The substitution energy and change in volume per atom of point defects in crystals that contain tellurium

In the following table you will find 14 point defects in crystals that contain tellurium together with their substitution energy and change in volume per atom. All of these numbers were calculated with r2SCAN in VASP 6.6.1.

| crystal | crystal structure | defect | substitution energy (eV) | change in volume (%) |
|---|---|---|---|---|
| GaIn2Te2Se | P3m1 | Zn-doped, cell of 24 atoms | -0.126 | -1.14 |
| Cd4Te3Se | Pmm2 | Sb-doped, cell of 32 atoms | 2.104 | 0.99 |
| LiGaTe2 | I-42d | Cd-doped, cell of 40 atoms | 0.940 | 0.72 |
| Tl5Te3 | I4/mcm | P-doped, cell of 32 atoms | 1.848 | -0.15 |
| GeSnSb2Te5 | Cm | Br-doped, cell of 36 atoms | -0.835 | 0.36 |
| Hg2TeSe | R3m | Al-doped, cell of 28 atoms | -0.939 | -0.76 |
| GaTlTe2 | I4/mcm | Ge-doped, cell of 32 atoms | 1.277 | 0.06 |
| Hg4Te3Se | P-43m | S-doped, cell of 32 atoms | 0.203 | -0.72 |
| RhTe2 | Pa-3 | P-doped, cell of 24 atoms | 0.117 | -2.24 |
| Ge2TeSe | R3m | Br-doped, cell of 28 atoms | 0.475 | -1.28 |
| AgInTe2 | R-3m | Zn-doped, cell of 28 atoms | 0.694 | -1.63 |
| Cd3Hg3Te4S2 | Pm | Cl-doped, cell of 24 atoms | -0.492 | 0.10 |
| Mg2Cd3Te5 | R3m | Li-doped, cell of 30 atoms | 1.109 | -0.79 |
| Cd2Hg2Te3Se | R3m | Al-doped, cell of 32 atoms | -0.425 | -0.37 |

If I sort the crystals by change in volume per atom, the substitution energies show no clear pattern along the list. Of all the crystals here, Sb-doped Cd4Te3Se has the largest change in volume per atom (0.99 %), while P-doped RhTe2 has the smallest (-2.24 %).

I treat the defects as neutral and give their energies for exchange of atoms with the pure elements.